Crystals of space group Cm: band gaps

This log entry collects the band gaps of 13 crystals of space group Cm, calculated at the PBE level in VASP. Mean atomic mass comes from the chemical formula, not from the calculations.

```json
[
  {"crystal": "H", "band gap (eV)": 9.22, "mean atomic mass (u)": 1.01},
  {"crystal": "Al3B2N5", "band gap (eV)": 2.75, "mean atomic mass (u)": 17.26},
  {"crystal": "Mg2Si3N3", "band gap (eV)": 0.00, "mean atomic mass (u)": 21.86},
  {"crystal": "Si5N", "band gap (eV)": 0.00, "mean atomic mass (u)": 25.74},
  {"crystal": "Al7P8", "band gap (eV)": 0.00, "mean atomic mass (u)": 29.11},
  {"crystal": "GaAlN2", "band gap (eV)": 2.77, "mean atomic mass (u)": 31.18},
  {"crystal": "CsLiCr2Te2S3", "band gap (eV)": 0.00, "mean atomic mass (u)": 66.14},
  {"crystal": "Ag3Ru17", "band gap (eV)": 0.00, "mean atomic mass (u)": 102.09},
  {"crystal": "PbO", "band gap (eV)": 0.19, "mean atomic mass (u)": 111.60},
  {"crystal": "GeSb4Te4", "band gap (eV)": 0.12, "mean atomic mass (u)": 118.90},
  {"crystal": "PbS", "band gap (eV)": 0.64, "mean atomic mass (u)": 119.63},
  {"crystal": "In5Bi7Te5Se7", "band gap (eV)": 0.00, "mean atomic mass (u)": 134.49},
  {"crystal": "PbSe", "band gap (eV)": 0.48, "mean atomic mass (u)": 143.09}
]
```

Plotted against each other, mean atomic mass and band gap scatter without a clear trend in this set. Replacing one element by the next one down its group does not shift the band gap consistently: PbO 0.19 eV, PbS 0.64 eV, PbSe 0.48 eV.